## Table: density of states near the Fermi level and defect formation energy of point defects in crystals that contain antimony

You'll find 11 point defects in crystals that contain antimony listed below together with their density of states near the Fermi level and defect formation energy, each calculated with r2SCAN using VASP 6.6.1.

| crystal | crystal structure | defect | DOS within 0.4 eV of the Fermi level (states/eV per atom) | defect formation energy (eV) |
|---|---|---|---|---|
| AlB3Sb2P2 | Cmm2 | P vacancy, cell of 31 atoms | 0.13 | 0.787 |
| CaGa2Sb2 | R-3m | Ca vacancy, cell of 34 atoms | 0.15 | 2.606 |
| PtSb2 | Pa-3 | N interstitial, cell of 25 atoms | 0.23 | 3.638 |
| AlIn5Sb4N2 | Pm | Sb vacancy (site 1 of 4), cell of 23 atoms | 0.23 | 1.752 |
| Cu2Ag10Sn3Sb | Pm | Sb-on-Sn antisite (site 3 of 3), cell of 32 atoms | 0.23 | 0.072 |
| ThSbTe | P4/nmm | Th vacancy, cell of 23 atoms | 0.24 | 1.948 |
| SnSb | rock salt | H interstitial, cell of 33 atoms | 0.41 | 0.885 |
| NiSb2 | Pnnm | Ni vacancy, cell of 23 atoms | 0.43 | 1.822 |
| Hf2GaSb3 | P-4m2 | Sb vacancy (8-fold site), cell of 23 atoms | 0.43 | 2.302 |
| NiSbS | P2_13 | S vacancy, cell of 23 atoms | 0.45 | 2.028 |
| In7Sb2As5 | Immm | In vacancy (site 3 of 4), cell of 27 atoms | 0.56 | 1.714 |

The defect formation energy ranges from 0.072 eV for the Sb-on-Sn antisite in Cu2Ag10Sn3Sb up to 3.638 eV for the N interstitial in PtSb2. The defect formation energy does not follow the density of states near the Fermi level in any clear way in this set. Each defect is neutral, and its energy is taken relative to the pure elements for the atoms exchanged.